# Work function, density of states near the Fermi level, surface energy and mean nearest-neighbour distance of films that contain tin

The workflow computed work function, density of states near the Fermi level, surface energy and mean nearest-neighbour distance for 10 films that contain tin. It used PBE as the method and VASP as the program. The results are collected in the following table.

<table>
<tr><th>crystal</th><th>crystal structure</th><th>film</th><th>work function (eV)</th><th>DOS within 0.2 eV of the Fermi level (states/eV per atom)</th><th>surface energy (J/m²)</th><th>mean nearest-neighbour distance (Å)</th></tr>
<tr><td>SnTeS(001)</td><td>F-43m</td><td>16.9 Å</td><td>5.2</td><td>0.282</td><td>0.2</td><td>2.71</td></tr>
<tr><td>NiCu2Sn(100)</td><td>Ama2</td><td>8.6 Å</td><td>4.6</td><td>0.507</td><td>1.0</td><td>2.59</td></tr>
<tr><td>Cu2AgSn(100)</td><td>Ama2</td><td>8.9 Å</td><td>4.5</td><td>0.283</td><td>0.7</td><td>2.65</td></tr>
<tr><td>CuAg2Sn(100)</td><td>Pmn2_1</td><td>7.1 Å</td><td>4.4</td><td>0.324</td><td>0.6</td><td>2.84</td></tr>
<tr><td>CuAuSnBi(11-20)</td><td>P3m1</td><td>8.9 Å</td><td>4.4</td><td>0.444</td><td>0.5</td><td>2.70</td></tr>
<tr><td>NiSnAs2(11-20)</td><td>R3m</td><td>8.0 Å</td><td>4.3</td><td>0.552</td><td>0.3</td><td>2.46</td></tr>
<tr><td>Cu3AuSn4(10-10)</td><td>P-3m1</td><td>3.7 Å</td><td>4.3</td><td>0.525</td><td>0.6</td><td>2.61</td></tr>
<tr><td>Ti3Sn(0001)</td><td>P6_3/mmc</td><td>4.8 Å</td><td>4.2</td><td>2.054</td><td>1.5</td><td>2.76</td></tr>
<tr><td>Sc2Ni2Sn(100)</td><td>P4/mbm</td><td>10.7 Å</td><td>3.3</td><td>0.590</td><td>1.4</td><td>2.60</td></tr>
<tr><td>Na2AgSn(10-10)</td><td>P6_3/mmc</td><td>12.6 Å</td><td>3.1</td><td>0.526</td><td>0.5</td><td>2.97</td></tr>
</table>

For Ti3Sn(0001), the density of states near the Fermi level is 2.054 states/eV per atom. No other crystal in the table reaches this value. At the other end, SnTeS(001) has the lowest density of states near the Fermi level, 0.282 states/eV per atom. In this table, a larger work function tends to go with a lower density of states near the Fermi level. The tendency has exceptions. The tendency does not hold for every pair. For NiCu2Sn(100), the work function is larger than for CuAg2Sn(100) (4.6 eV and 4.4 eV), but the density of states near the Fermi level is higher (0.507 states/eV per atom and 0.324 states/eV per atom).